Below are the maximum atomic spin moment and defect formation energy of 15 point defects in crystals that contain cobalt, each calculated with PBEsol using SIESTA 5.4.2.

| crystal | crystal structure | defect | max. spin moment of an atom (μB) | defect formation energy (eV) |
|---|---|---|---|---|
| Co | fcc | H interstitial, cell of 28 atoms | 1.6 | −0.163 |
| TaCo6W | P-6m2 | N interstitial, cell of 25 atoms | 0.3 | −0.005 |
| AlCo2 | P-3m1 | Co vacancy (next to 8 Co), cell of 35 atoms | 1.7 | 1.558 |
| ZnCoTe2 | P-4m2 | Te vacancy, +3% biaxial strain in the (001) plane, cell of 31 atoms | 1.8 | 3.749 |
| Al4CoNiRh2 | P4/mmm | Al-on-Co antisite, cell of 32 atoms | 0.3 | 1.435 |
| NaCoO2 | R-3m | Na vacancy, cell of 27 atoms | 0.1 | 1.621 |
| Al7Co | P-6m2 | Co-on-Al antisite (site 4 of 4), cell of 32 atoms | 0.4 | −0.084 |
| CoAu3 | Cu3Au type | Co vacancy, cell of 31 atoms | 1.9 | −0.099 |
| VCoSb | half-Heusler | Sb vacancy, cell of 23 atoms | 1.8 | 3.412 |
| Li3VCo2O6 | C2/m | Li vacancy (site 2 of 2), cell of 23 atoms | 1.2 | 2.155 |
| FeCo2Ni | I-4m2 | Co vacancy (site 1 of 2), cell of 31 atoms | 2.6 | 2.222 |
| LiCo2 | P6_3/mmc | Li-on-Co antisite (site 1 of 2), cell of 36 atoms | 1.6 | 0.795 |
| Al5Co2Cu2Pt | P4mm | Co vacancy (site 2 of 2), cell of 39 atoms | 0.5 | 1.188 |
| CoNiCu4 | R-3m | Ni-on-Co antisite, cell of 24 atoms | 1.5 | −0.728 |
| FeCo4Ni3 | P-4m2 | Fe-on-Ni antisite (next to 4 Co, 4 Fe and 4 Ni), cell of 32 atoms | 2.7 | 0.234 |

Sorting by maximum atomic spin moment does not bring the defect formation energy into any recognisable order. For defect formation energy, the range runs from −0.728 eV for the Ni-on-Co antisite in CoNiCu4 up to 3.749 eV for the Te vacancy in ZnCoTe2.